GPAW 26.7.0 was used with PBE to calculate band gaps. The calculations cover 8 crystals of space group P-4m2. The table below gives the results. PBEsol was used for an earlier relaxation of the crystal structures. Unlike the other values, the mean atomic mass requires no calculation. The formula determines it.

| crystal | mean atomic mass (u) | band gap (eV) |
|---|---|---|
| Al2AsP | 40.0 | 1.251 |
| Mg2TeS | 52.1 | 1.737 |
| ScAlAs2 | 55.4 | 0.874 |
| ZrSnS4 | 56.4 | 0.000 |
| Zr3HfS8 | 59.1 | 0.827 |
| Al4Sb3P | 63.0 | 0.812 |
| Ga4Sb3P | 84.4 | 0.151 |
| In4Sb3P | 106.9 | 0.000 |

The series Al4Sb3P 0.812 eV, Ga4Sb3P 0.151 eV, In4Sb3P 0.000 eV replaces one element by the next one down its group. Each step lowers the band gap. The data show an inverse tendency. A higher mean atomic mass generally comes with a smaller band gap. Al4Sb3P and ZrSnS4 are an example of an exception. Although the mean atomic mass of Al4Sb3P is higher, at 63.0 u against 56.4 u, its band gap is larger, at 0.812 eV against 0.000 eV. Compare ScAlAs2 with ZrSnS4. Their mean atomic mass values, 55.4 u and 56.4 u, are nearly the same. Their band gap values, 0.874 eV and 0.000 eV, are clearly different. The mean band gap is 0.321 eV for the 3 crystals that contain antimony and 0.938 eV for all others.